### Band gap and effective electron mass of crystals of three elements

Calculated values of the band gap and effective electron mass for 7 crystals of three elements are collected in the table. The calculations used rev-vdW-DF2 in CP2K.

| crystal | structure | band gap (eV) | electron mass (mₑ) |
|---|---|---|---|
| BaTiO3 | P4mm | 1.720 | 0.61 |
| Rb2Pd3Te4 | Fddd | 0.319 | 0.47 |
| KLiTe | P4/nmm | 2.240 | 0.21 |
| HfGe5N8 | R-3m | 0.673 | 0.13 |
| Al5As3P2 | R3m | 1.398 | 0.33 |
| B2PN | C2/m | 0.435 | 0.24 |
| Hf3Se5S | P31m | 0.578 | 0.46 |

Of all the crystals listed, KLiTe has the largest band gap (2.240 eV) and Rb2Pd3Te4 the smallest (0.319 eV). In this table, no clear link between the effective electron mass and the band gap can be seen.